# Calculated volume per atom and density for crystals that contain rubidium

We ran PBE calculations in the unnamed plane-wave code for 13 crystals that contain rubidium, and the table gives their volume per atom and density. The mean atomic mass needs no calculation, since the formula already fixes it.

\begin{tabular}{lrrr}
\hline
crystal & volume per atom (Å³) & density (g/cm³) & mean atomic mass (u) \\
\hline
RbFe2As2 (I4/mmm) & 20.4 & 5.646 & 69.40 \\
RbAg2SnSe4 (I-42m) & 29.3 & 5.206 & 91.98 \\
RbZnOs (P4/mmm) & 41.1 & 4.596 & 113.69 \\
RbNbP2 (P-3m1) & 23.2 & 4.292 & 60.08 \\
Rb2AgS2 (I4/mmm) & 34.3 & 3.323 & 68.59 \\
RbAl2 (P6\_3/mmc) & 26.4 & 2.919 & 46.48 \\
RbCl (rock salt) & 37.6 & 2.673 & 60.46 \\
RbBr (P6\_3/mmc) & 53.2 & 2.582 & 82.69 \\
RbNa3Te2 (I4/mmm) & 52.6 & 2.154 & 68.27 \\
Rb3N2 (P4/mmm) & 44.0 & 2.149 & 56.88 \\
Rb2Si (P4\_2/mnm) & 53.5 & 2.057 & 66.34 \\
CsRb2 (cubic Laves) & 102.1 & 1.647 & 101.28 \\
RbMgH2 (P6/mmm) & 41.5 & 1.119 & 27.95 \\
\hline
\end{tabular}

The largest volume per atom in the table belongs to CsRb2, at 102.1 Å³. At the other end is RbFe2As2, with 20.4 Å³. Crystals with a higher density mostly have a smaller volume per atom.

Compare RbZnOs with RbAl2. With 4.596 g/cm³, RbZnOs has a higher density than RbAl2 (2.919 g/cm³), and still its volume per atom of 41.1 Å³ is larger than that of RbAl2, which is 26.4 Å³. Although RbZnOs has the larger volume per atom, it is the denser of the two, because its mean atomic mass is 113.69 u compared with 46.48 u for RbAl2.